# Density and volume per atom in a set of crystals of three elements

This table presents the density and volume per atom of 19 crystals of three elements. The values were computed with rigid-ion Morse using LAMMPS. The mean atomic mass given in the table is derived from the composition rather than from the calculations.

| crystal | structure | density (g/cm³) | mean atomic mass (u) | volume per atom (Å³) |
|---|---|---|---|---|
| CoNiO2 | R-3m | 6.6 | 37.4 | 9.4 |
| ZnGeO3 | R3c | 6.5 | 37.2 | 9.4 |
| MgCo3O4 | C2/m | 5.8 | 33.1 | 9.5 |
| Zn2GeO4 | spinel | 6.3 | 38.2 | 10.0 |
| ZrSiO4 | P2_1/c | 4.9 | 30.6 | 10.5 |
| Zr4GeO10 | I4/mmm | 6.2 | 39.8 | 10.7 |
| Zr3SiO8 | R-3m | 5.5 | 35.8 | 10.7 |
| Mg3ZnO4 | P-6m2 | 3.8 | 25.3 | 11.2 |
| Zn2SnO4 | Pbam | 6.5 | 44.8 | 11.4 |
| CaMgO2 | R-3m | 3.5 | 24.1 | 11.5 |
| Ca2GeO4 | I4/mmm | 4.4 | 31.0 | 11.7 |
| Mg3Zn5O8 | Imm2 | 4.4 | 33.0 | 12.3 |
| Ca3MgO4 | Pm-3m | 3.4 | 26.1 | 12.9 |
| ZrTiO4 | Cm | 4.1 | 33.8 | 13.7 |
| Sc2Sn2O7 | C2/m | 4.6 | 39.9 | 14.3 |
| SrZrO3 | P6_3/mmc | 5.0 | 45.4 | 15.2 |
| Ca5ZnO6 | Amm2 | 3.2 | 30.1 | 15.8 |
| Si2SnO6 | C222 | 3.0 | 30.1 | 16.8 |
| TiSiO4 | Imm2 | 1.9 | 23.3 | 20.8 |

The 4 crystals that contain silicon have a mean volume per atom of 14.7 Å³, compared with 11.9 Å³ for the others. As a rule, those crystals whose density is higher have a volume per atom that is smaller. Not every pair follows the trend. SrZrO3, whose density is higher than that of Mg3ZnO4 (5.0 g/cm³ versus 3.8 g/cm³), has a volume per atom of 15.2 Å³, which is larger than the 11.2 Å³ found for Mg3ZnO4. The higher density of SrZrO3 compared with Mg3ZnO4, despite its larger volume per atom, follows from the mean atomic mass, which is 45.4 u for SrZrO3 and 25.3 u for Mg3ZnO4.